## Computed defect formation energy, maximum shift of a host atom and outward shift of the neighbours, silicon vacancies

This table holds the defect formation energy, maximum shift of a host atom and outward shift of the neighbours of 10 silicon vacancies, calculated with PBE in VASP.

```json
[
  {"crystal": "Si2Ge2SnC", "crystal structure": "Imm2", "defect": "Si vacancy (next to 4 Ge), cell of 29 atoms", "defect formation energy (eV)": 0.085, "max. shift of a host atom (Å)": 0.652, "mean outward shift of neighbours (Å)": -0.50},
  {"crystal": "NaAlSi", "crystal structure": "Cmme", "defect": "Si vacancy, −1% biaxial strain in the (110) plane, cell of 23 atoms", "defect formation energy (eV)": 1.118, "max. shift of a host atom (Å)": 0.055, "mean outward shift of neighbours (Å)": -0.04},
  {"crystal": "BaMg4Si3", "crystal structure": "P4/mmm", "defect": "Si vacancy (8-fold site), cell of 31 atoms", "defect formation energy (eV)": 1.755, "max. shift of a host atom (Å)": 0.034, "mean outward shift of neighbours (Å)": -0.03},
  {"crystal": "PdPtSi", "crystal structure": "half-Heusler", "defect": "Si vacancy, cell of 23 atoms", "defect formation energy (eV)": 1.948, "max. shift of a host atom (Å)": 0.079, "mean outward shift of neighbours (Å)": -0.03},
  {"crystal": "Si7C", "crystal structure": "P-43m", "defect": "Si vacancy (next to 4 Si), cell of 31 atoms", "defect formation energy (eV)": 2.013, "max. shift of a host atom (Å)": 0.462, "mean outward shift of neighbours (Å)": -0.29},
  {"crystal": "Si5Sn3", "crystal structure": "P-43m", "defect": "Si vacancy (next to 1 Si and 3 Sn), cell of 31 atoms", "defect formation energy (eV)": 2.067, "max. shift of a host atom (Å)": 0.313, "mean outward shift of neighbours (Å)": -0.19},
  {"crystal": "MoSiC2", "crystal structure": "R3m", "defect": "Si vacancy, cell of 27 atoms", "defect formation energy (eV)": 3.474, "max. shift of a host atom (Å)": 0.329, "mean outward shift of neighbours (Å)": 0.30},
  {"crystal": "TaSiC2", "crystal structure": "P3m1", "defect": "Si vacancy (site 1 of 2), +1.5% biaxial strain in the (0001) plane, cell of 31 atoms", "defect formation energy (eV)": 5.503, "max. shift of a host atom (Å)": 0.269, "mean outward shift of neighbours (Å)": 0.22},
  {"crystal": "HfSiO4", "crystal structure": "Cmmm", "defect": "Si vacancy, cell of 23 atoms", "defect formation energy (eV)": 11.644, "max. shift of a host atom (Å)": 0.519, "mean outward shift of neighbours (Å)": 0.34},
  {"crystal": "LuTaSi2O8", "crystal structure": "I-4", "defect": "Si vacancy (site 1 of 2), cell of 23 atoms", "defect formation energy (eV)": 12.373, "max. shift of a host atom (Å)": 0.173, "mean outward shift of neighbours (Å)": 0.15}
]
```

The Si vacancy in LuTaSi2O8 has the highest defect formation energy in the table, 12.373 eV, and the Si vacancy in Si2Ge2SnC has the lowest defect formation energy, 0.085 eV. Sorting by defect formation energy roughly sorts by outward shift of the neighbours too, since higher defect formation energies tend to come with larger outward shifts of the neighbours. The Si vacancy in Si5Sn3 and the Si vacancy in BaMg4Si3 go against this. The Si vacancy in Si5Sn3 has the higher defect formation energy of the two, 2.067 eV compared with 1.755 eV, but its outward shift of the neighbours, −0.19 Å, is smaller than the −0.03 Å of the Si vacancy in BaMg4Si3. The Si vacancy in Si7C and the Si vacancy in NaAlSi also go against the trend: the Si vacancy in Si7C has the higher defect formation energy (2.013 eV against 1.118 eV), yet its outward shift of the neighbours is smaller, −0.29 Å against −0.04 Å for the Si vacancy in NaAlSi. All defects here are neutral. Energies refer to atoms exchanged with the pure elements.